The following table holds the minimum optical phonon frequency, maximum zone-centre phonon frequency without LO shift, mean nearest-neighbour distance and density of 7 crystals that contain nickel. Each value was obtained from an RPBE calculation in SIESTA 5.4.2.

```
crystal,min. optical phonon at Γ (cm⁻¹),"max. phonon at Γ, no LO shift (cm⁻¹)",mean nearest-neighbour distance (Å),density (g/cm³)
Ni2AgSn (F-43m),137.5,195.4,2.735,9.06
SrNi2As2 (I4/mmm),-63.1,219.6,2.604,6.08
Al4NiPt (I422),125.4,348.7,2.580,6.46
NiReSb (half-Heusler),125.4,197.4,2.573,11.61
Al2Ni (Immm),206.5,445.1,2.558,4.60
HfNiSi (half-Heusler),231.1,298.9,2.524,8.90
NiSi2 (fluorite),301.4,309.0,2.378,4.61
```

Among these crystals, Ni2AgSn reaches the largest mean nearest-neighbour distance. The crystal with the smallest mean nearest-neighbour distance is NiSi2. As a rule, a larger mean nearest-neighbour distance goes with a lower minimum optical phonon frequency, though the rule need not hold for every pair. The tendency does not hold for Ni2AgSn and Al4NiPt. Although the mean nearest-neighbour distance is larger for Ni2AgSn, at 2.735 Å compared with 2.580 Å, its minimum optical phonon frequency of 137.5 cm⁻¹ is higher than the 125.4 cm⁻¹ of Al4NiPt. Negative entries in the phonon table are to be read as imaginary frequencies. An imaginary frequency indicates that the structure is unstable in the given form.